Calculated volume per atom and formation energy of crystals that contain cerium

The table below gives the volume per atom and formation energy of 9 crystals that contain cerium, as calculated with PBE in GPAW 26.7.0. The values of mean atomic mass are taken from the formula of each crystal and were not calculated.

```
crystal      structure  volume per atom (Å³)  formation energy (eV/atom)  mean atomic mass (u)
CePdBi    half-Heusler                 26.95                      −0.829                 151.8
CePt2Si2        P4/nmm                 17.90                      −1.064                 117.3
CePtSi2           Cmcm                 18.96                      −0.970                  97.8
LaCeBr6            P-6                 32.06                      −2.034                  94.8
CeNi4Sn           Cmmm                 15.69                      −0.384                  82.3
Ce2Zn17           R-3m                 16.37                      −0.227                  73.2
CeAlNi4           Cmmm                 14.44                      −0.501                  67.0
CeFeCoP2         I-4m2                 15.10                      −0.998                  63.4
SrCeNiO4          I4mm                 13.12                      −2.349                  50.1
```

- The values of volume per atom lie between 13.12 Å³, found for SrCeNiO4, and 32.06 Å³, found for LaCeBr6.
- Taken as a whole, the table shows a larger volume per atom for crystals whose mean atomic mass is higher.
- An exception is found in CePt2Si2 and LaCeBr6. The mean atomic mass of CePt2Si2 is higher (117.3 u against 94.8 u), but its volume per atom, at 17.90 Å³, is smaller than that of LaCeBr6, at 32.06 Å³.